# Table of density, volume per atom and formation energy: crystals that contain niobium

This table holds calculated density, volume per atom and formation energy for 16 crystals that contain niobium. The method was PBE, and the program was GPAW 26.7.0.

```
crystal             density (g/cm³)  volume per atom (Å³)  formation energy (eV/atom)
TaNbS5 (Pm)                     4.2                24.757                     -0.6332
Nb2GeSn (P3m1)                  7.5                20.794                      0.2722
TaNb2P3 (I4/mmm)                7.8                16.303                     -0.5905
ZrNbSiC (R3m)                   6.2                15.118                     -0.6014
Ti2NbSi6 (C222)                 4.6                14.403                     -0.5580
Nb2Co3Ag (R-3m)                 9.1                14.308                      0.1683
Nb3AlC2 (P6_3/mmc)              6.8                13.474                     -0.6407
TaNbGaCo3 (P-6m2)              10.8                13.326                     -0.2668
NbAlCoNi (Pmmm)                 7.4                13.316                     -0.3097
NbWC (P3m1)                    12.0                13.298                     -0.3540
NbAg2BiO6 (R-3)                 7.7                13.159                     -1.1586
Na2TaNbO6 (R-3)                 5.7                12.156                     -2.5723
TaNb3C4 (Pm-3m)                 9.4                11.223                     -0.6460
NaNbO2 (R-3m)                   5.5                11.167                     -2.0452
TaNbCN (R3m)                   11.2                11.096                     -0.8422
TaNb6N7 (P-6m2)                 9.1                10.883                     -1.1647
```

- The volume per atom is largest for TaNbS5 and smallest for TaNb6N7.
- Where the volume per atom is larger, the formation energy is mostly higher too.
- TaNbS5 and TaNbGaCo3 go against this tendency. The volume per atom of TaNbS5 is 24.757 Å³ and that of TaNbGaCo3 is 13.326 Å³, but the formation energy of TaNbS5, -0.6332 eV/atom, is lower than that of TaNbGaCo3, -0.2668 eV/atom.